Calculated minimum direct gaps for a set of crystals of space group P4/mmm

VASP calculations with G0W0@PBE give the minimum direct gaps of the 11 crystals of space group P4/mmm listed here. Geometries come from an earlier relaxation with PBE. The column of mean atomic mass follows directly from each formula.

```
crystal    mean atomic mass (u)  minimum direct gap (eV)
LiGaO2                     27.2                     2.32
ZrHfO4                     55.6                     4.74
CaTiTeO2                   49.5                     1.61
TaAlPb2O6                  71.8                     2.85
ScAlN2                     25.0                     1.89
Li6IClO2                   23.6                     6.09
NbAlPb2O6                  63.0                     2.22
Sc3InN4                    38.2                     1.21
SrHf2PbO6                  74.8                     3.89
NaLaPI                     79.9                     0.35
CaTiSO2                    30.4                     2.35
```

The minimum direct gap ranges from 0.35 eV for NaLaPI to 6.09 eV for Li6IClO2. Across the table, the mean atomic mass gives little indication of the minimum direct gap. Averaged over the 8 crystals that contain oxygen, the minimum direct gap is 3.26 eV. The remaining crystals average 1.15 eV.